This table gives the mean nearest-neighbour distance and bulk modulus for 16 crystals of space group Pm. The values come from calculations with PBEsol, done in VASP 6.6.1.

```
crystal       mean nearest-neighbour distance (Å)  bulk modulus (GPa)
Bi3Sb                                       3.023               39.92
GeSnTe2                                     2.916               36.59
Mg2Hg2Te3Se                                 2.703               40.00
AlGaIn2Sb4                                  2.693               46.53
MgHg3Se4                                    2.620               49.75
Cd4TeSe2S                                   2.604               50.37
Hg4TeSeS2                                   2.590               51.02
Cd4TeSeS2                                   2.576               52.21
ZnCd3Te2SeS                                 2.555               47.76
MgZnCd2Se4                                  2.523               53.40
Al2GaInSbAs3                                2.523               60.35
Al3SbAs3P                                   2.458               52.14
ZnSnS2                                      2.403               44.76
Fe2SeS3                                     2.218              161.65
Mg2ZnCdS2O2                                 2.095               80.53
Hf5GeN8                                     1.992              132.47
```

The bulk modulus ranges from 36.59 GPa for GeSnTe2 to 161.65 GPa for Fe2SeS3. Crystals with a higher bulk modulus mostly have a smaller mean nearest-neighbour distance. There are exceptions. Hg4TeSeS2 does not fit the pattern when set beside ZnSnS2. Its bulk modulus is higher (51.02 GPa against 44.76 GPa). Its mean nearest-neighbour distance is larger (2.590 Å against 2.403 Å).

Not every crystal here has been made. Calculations of this kind cannot tell whether it can be. Some are known only on paper.